Calculated density of states near the Fermi level, change in volume per atom and distance to the site's neighbours for platinum-doped crystals that contain iridium

The density of states near the Fermi level, change in volume per atom and distance to the site's neighbours shown here for 8 platinum-doped crystals that contain iridium were obtained by calculation, with HSE06 as the method and the unnamed code as the program.

| crystal | crystal structure | defect | DOS within 0.4 eV of the Fermi level (states/eV per atom) | change in volume (%) | mean distance to neighbours (Å) |
|---|---|---|---|---|---|
| Ir5Sn7 | I4mm | Pt-doped, cell of 36 atoms | 0.233 | 0.37 | 2.79 |
| IrSn2 | fluorite | Pt-doped, cell of 24 atoms | 0.334 | 0.45 | 2.78 |
| Ir3W | P6_3/mmc | Pt-doped, cell of 24 atoms | 0.452 | 0.32 | 2.74 |
| Ir3Mo | P6_3/mmc | Pt-doped, cell of 24 atoms | 0.497 | 0.32 | 2.73 |
| VIr3 | Cu3Au type | Pt-doped, cell of 32 atoms | 0.366 | 0.22 | 2.70 |
| V3Ir | Pm-3n | Pt-doped, cell of 32 atoms | 0.464 | 0.25 | 2.66 |
| IrGe4 | P3_121 | Pt-doped, cell of 30 atoms | 0.161 | 0.34 | 2.60 |
| IrO2 | rutile | Pt-doped, cell of 24 atoms | 0.346 | 0.32 | 1.98 |

No crystal in the table exceeds Pt-doped Ir3Mo in density of states near the Fermi level, which reaches 0.497 states/eV per atom there, and none falls below Pt-doped IrGe4, at 0.161 states/eV per atom. As a rule, though not a strict one, the crystals with a higher density of states near the Fermi level are those with a smaller change in volume per atom. The tendency does not always hold. For Pt-doped Ir3Mo the density of states near the Fermi level is 0.497 states/eV per atom, for Pt-doped VIr3 it is 0.366 states/eV per atom. The change in volume per atom of Pt-doped Ir3Mo is 0.32 %, which is larger than the 0.22 % of Pt-doped VIr3.